Below are the electron affinity and band gap of 12 films with (001) faces. They come from PBE0@PBE calculations in GPAW. All geometries had been optimized with PBE before this work.

| crystal | crystal structure | film | electron affinity (eV) | band gap (eV) |
|---|---|---|---|---|
| KF(001) | rock salt | 8.1 Å | 0.4 | 7.75 |
| AlPO4(001) | P2_1 | 9.0 Å | 3.1 | 6.43 |
| K3BrCl2(001) | Immm | 6.9 Å | 1.0 | 5.87 |
| HfGeO4(001) | I4_1/a | 5.3 Å | 3.2 | 5.85 |
| SrS(001) | – | 12 Å, Sr at the surface | 1.3 | 4.34 |
| TlBr(001) | rock salt | 10.2 Å | 2.4 | 4.15 |
| SrMgS2(001) | – | 12 Å, Mg at the surface | 3.7 | 3.33 |
| AgCl(001) | rock salt | 14.0 Å | 3.8 | 3.26 |
| Ta3N5(001) | Cmcm | 5.2 Å | 3.7 | 2.52 |
| BiS2(001) | C2/m | 22.0 Å | 3.4 | 2.47 |
| CdSe2(001) | Pa-3 | 13.5 Å | 3.8 | 2.08 |
| Si(001) | Cmcm | 6.4 Å, H-capped | 3.2 | 2.02 |

With similar band gaps of 5.87 eV and 5.85 eV, K3BrCl2(001) and HfGeO4(001) still differ in electron affinity, at 1.0 eV and 3.2 eV. A trend links the two properties. When the band gap is larger, the electron affinity is usually smaller. AgCl(001) and Si(001) go against this trend. The band gap of AgCl(001) is larger (3.26 eV against 2.02 eV). Yet its electron affinity is larger: 3.8 eV against 3.2 eV.